Listed below are 8 titanium-doped crystals with their maximum gap near the Fermi level, distance to the site's neighbours and change in volume per atom, all calculated in VASP 6.6.1 with PBEsol.

```json
[
  {"crystal": "Al3AsP2", "crystal structure": "C222", "defect": "Ti-doped, cell of 24 atoms", "max. gap near the Fermi level (eV)": 1.077, "mean distance to neighbours (Å)": 2.4291, "change in volume (%)": 0.660},
  {"crystal": "ScIn3O6", "crystal structure": "R3", "defect": "Ti-doped, cell of 40 atoms", "max. gap near the Fermi level (eV)": 2.025, "mean distance to neighbours (Å)": 2.0172, "change in volume (%)": -0.047},
  {"crystal": "Sc2InN3", "crystal structure": "Immm", "defect": "Ti-doped, cell of 30 atoms", "max. gap near the Fermi level (eV)": 0.949, "mean distance to neighbours (Å)": 2.1648, "change in volume (%)": -1.065},
  {"crystal": "Sc3AlInN5", "crystal structure": "Cm", "defect": "Ti-doped, cell of 30 atoms", "max. gap near the Fermi level (eV)": 0.983, "mean distance to neighbours (Å)": 2.1560, "change in volume (%)": -1.216},
  {"crystal": "ZrHf3O8", "crystal structure": "P-42m", "defect": "Ti-doped, cell of 24 atoms", "max. gap near the Fermi level (eV)": 3.492, "mean distance to neighbours (Å)": 1.8796, "change in volume (%)": -1.435},
  {"crystal": "YScInN3", "crystal structure": "P3m1", "defect": "Ti-doped, cell of 24 atoms", "max. gap near the Fermi level (eV)": 0.800, "mean distance to neighbours (Å)": 2.2017, "change in volume (%)": -1.520},
  {"crystal": "SnSeS", "crystal structure": "C2", "defect": "Ti-doped, cell of 24 atoms", "max. gap near the Fermi level (eV)": 0.202, "mean distance to neighbours (Å)": 2.5534, "change in volume (%)": -1.871},
  {"crystal": "Lu2CdS4", "crystal structure": "spinel", "defect": "Ti-doped, cell of 28 atoms", "max. gap near the Fermi level (eV)": 0.756, "mean distance to neighbours (Å)": 2.4917, "change in volume (%)": -2.153}
]
```

Ti-doped Al3AsP2 has the largest change in volume per atom in the table (0.660 %). The smallest belongs to Ti-doped Lu2CdS4 (-2.153 %). The maximum gap near the Fermi level and the change in volume per atom mostly rise together across the table. Ti-doped ZrHf3O8 runs against this: its maximum gap near the Fermi level is larger than that of Ti-doped Al3AsP2 (3.492 eV against 1.077 eV), yet its change in volume per atom is smaller (-1.435 % against 0.660 %).